The table lists mean nearest-neighbour distance and effective hole mass for 6 single layers, calculated with PBEsol in SIESTA.

```
crystal    mean nearest-neighbour distance (Å)  hole mass (mₑ)
Hf2SnS6                                 2.5153           0.391
ZrSnS4                                  2.5601           0.433
ZrTe2I2                                 2.8542           0.497
YSnSbTe4                                3.0483           0.213
Al2SeS                                  2.3958           2.741
ScSnSbTe4                               2.9931           0.200
```

Crystals with a larger effective hole mass mostly have a smaller mean nearest-neighbour distance. The tendency does not hold for ZrTe2I2 and Hf2SnS6. The effective hole mass of ZrTe2I2 is larger, at 0.497 mₑ against 0.391 mₑ, but its mean nearest-neighbour distance is larger: 2.8542 Å against 2.5153 Å.